Lattice parameter a, c/a ratio and band gap, calculated with PBEsol in the unnamed plane-wave code, for 6 crystals with the corundum structure. Values are below.

| crystal | a (Å) | c/a | band gap (eV) |
|---|---|---|---|
| V2O3 | 4.78 | 2.98 | 0.0 |
| Ga2O3 | 5.00 | 2.69 | 2.7 |
| Rh2O3 | 5.11 | 2.71 | 0.6 |
| Al2O3 | 4.77 | 2.73 | 6.0 |
| In2O3 | 5.51 | 2.64 | 1.1 |
| In2S3 | 6.57 | 2.68 | 0.5 |

For c/a ratio, V2O3 is at the top with 2.98 and In2O3 at the bottom with 2.64. As lattice parameter a goes up, c/a ratio mostly goes down. A few rows do not fit.

Compare V2O3 and Al2O3. V2O3 has the larger lattice parameter a, 4.78 Å against 4.77 Å. But its c/a ratio is larger, 2.98 against 2.73. One element changes down a group: Al2O3 2.73, Ga2O3 2.69, In2O3 2.64. C/a ratio falls at each step.